We calculated the transverse speeds of sound of 14 crystals of space group Cmcm with PET-OMAD-S in UPET. The table gives the values. No calculation was needed for the mean atomic mass, which followed from the formula.

```
crystal,mean atomic mass (u),transverse speed of sound (km/s)
VAlO4,23.7,4.9
NaMg2,23.9,2.6
Sc3AlGaN5,30.2,5.7
Ag2SiO3,48.6,2.2
K2LiSb,51.7,1.8
Mg2Cd,53.7,2.0
CaGe,56.4,3.0
SrPd,97.0,1.8
SrSn,103.2,2.0
HfNi,118.6,1.9
Sn,118.7,1.6
Ga2Tl2Te3Se,126.2,1.4
SrPb,147.4,1.5
LaPt,167.0,0.8
```

Of the crystals in the table, Sc3AlGaN5 had the highest transverse speed of sound, at 5.7 km/s, and LaPt the lowest transverse speed of sound, at 0.8 km/s. Crystals with a higher transverse speed of sound mostly had a lower mean atomic mass. SrSn did not follow this tendency. Its transverse speed of sound was higher than that of K2LiSb (2.0 km/s against 1.8 km/s), yet its mean atomic mass was higher, at 103.2 u against 51.7 u.